**Density and volume per atom calculated for crystals of space group Cm**

The table below lists the density and volume per atom of 11 crystals of space group Cm, all calculated with PBE+D3 in SIESTA.

| crystal | density (g/cm³) | volume per atom (Å³) |
|---|---|---|
| GaIn2As3 | 5.32 | 27.27 |
| BiSbTe2S | 6.58 | 31.21 |
| MgCd2O3 | 5.45 | 15.10 |
| AlGaInN3 | 5.57 | 12.60 |
| GaIn2P3 | 4.46 | 24.37 |
| AlGa5Sb6 | 5.12 | 29.87 |
| GaIn2N3 | 6.47 | 14.61 |
| MgZnSe2 | 4.13 | 24.87 |
| AlGaIn2N4 | 5.89 | 13.47 |
| GaIn2Sb3 | 5.46 | 33.72 |
| In3Sb3Te4SeS4 | 5.66 | 27.93 |

In this table, the density and the volume per atom showed no clear relation. To convert the calculated structures into densities, we divided the mean atomic mass (in u) by the volume per atom (in Å³) and multiplied by 1.6605, which gave values in g/cm³.

With a density of 5.57 g/cm³ for AlGaInN3 and 5.66 g/cm³ for In3Sb3Te4SeS4, the two crystals were close in density, yet their volume per atom came out clearly apart, at 12.60 Å³ and 27.93 Å³. Of the crystals in the table, BiSbTe2S had the highest density, at 6.58 g/cm³, and MgZnSe2 the lowest density, at 4.13 g/cm³.